**Young's modulus, product of resistivity and mean free path and maximum zone-centre phonon frequency without LO shift across crystals of space group P-6m2**

The table below lists the Young's modulus, product of resistivity and mean free path and maximum zone-centre phonon frequency without LO shift of 6 crystals of space group P-6m2, all calculated with PBEsol in Quantum ESPRESSO 7.5.

```
crystal   Young's modulus (GPa)  resistivity × mean free path (×10⁻¹⁶ Ω m²)  max. phonon at Γ, no LO shift (cm⁻¹)
Ta2NbCN2                    538                                        13.8                                693.86
Ta2WCN2                     543                                        25.8                                714.28
TiTa2CN2                    461                                         8.8                                686.46
TiMoN2                      556                                        25.3                                605.08
TaW2N3                      499                                         8.0                                517.35
V2CN                        284                                         8.0                                710.99
```

Going up in product of resistivity and mean free path, the Young's modulus mostly goes up as well: a larger product of resistivity and mean free path tends to come with a higher Young's modulus. Ta2WCN2 doesn't fit that tendency. Its product of resistivity and mean free path is larger than that of TiMoN2 (25.8 ×10⁻¹⁶ Ω m² against 25.3 ×10⁻¹⁶ Ω m²), yet its Young's modulus is lower (543 GPa against 556 GPa).